# Calculated mean nearest-neighbour distance, density and formation energy for crystals of two elements

Take 7 crystals of two elements. Their mean nearest-neighbour distance, density and formation energy were worked out with r2SCAN-L in VASP 6.6.1, and that is what the table shows.

```
crystal,structure,mean nearest-neighbour distance (Å),density (g/cm³),formation energy (eV/atom)
TaPt4,I4/m,2.791,20.05,-0.5383
IrSn,P6/mmm,2.745,12.78,-0.1704
RuSn2,I4/mcm,2.807,9.41,-0.0815
AlSb,Cm,2.736,4.82,0.1413
GeSe2,P3_121,2.393,4.68,-0.1943
MgS,NiAs type,2.589,2.70,-1.5920
MgS,P6_3mc,2.435,2.10,-1.5991
```

RuSn2 comes out with the largest mean nearest-neighbour distance in the table, 2.807 Å, while GeSe2 has the smallest, 2.393 Å. Looking across the table, a higher density tends to come with a larger mean nearest-neighbour distance. An exception is TaPt4: its density is higher than that of RuSn2 (20.05 g/cm³ against 9.41 g/cm³), yet its mean nearest-neighbour distance is smaller (2.791 Å against 2.807 Å).